# Computed minimum direct gaps for crystals that contain sulfur

We calculated the minimum direct gaps of 15 crystals that contain sulfur with HSE06@PBE, using GPAW. The results are given in the table. Structural relaxation had been done with r2SCAN+D3(BJ) before these calculations. The mean atomic mass follows directly from the formula and was not calculated.

```
crystal       structure  mean atomic mass (u)  minimum direct gap (eV)
Zr2Hf3Se7S3        P3m1                  91.1                    1.942
Bi3SbTeSe3S2         Cm                 117.7                    0.609
Ga2TeS2          I4_1md                  66.2                    3.065
NbS2Cl2            C2/m                  45.6                    2.334
W2MoS6               Cm                  72.9                    1.537
As2S3            P2_1/c                  49.2                    2.946
In4Se3S3           P2/m                  79.2                    1.050
ZrPtS4             P2/m                  69.1                    1.769
AsS                C2/c                  53.5                    2.450
Sn2Se3S              Pc                  84.4                    1.505
Zr4Se7S              Pm                  79.1                    1.233
Sn3Se5S              Cm                  87.0                    1.318
SCl                Aea2                  33.8                    3.753
Hf3Se2S4            P-1                  91.3                    2.277
LuBiS2O          P4/nmm                  92.8                    1.131
```

Where the minimum direct gap is larger, the mean atomic mass is usually lower. The tendency does not hold for Hf3Se2S4 and Zr4Se7S. Although the minimum direct gap of Hf3Se2S4 is larger (2.277 eV against 1.233 eV), its mean atomic mass is higher (91.3 u against 79.1 u). Whether every crystal here can be made is not shown by calculations of this kind. Some of them exist only on paper.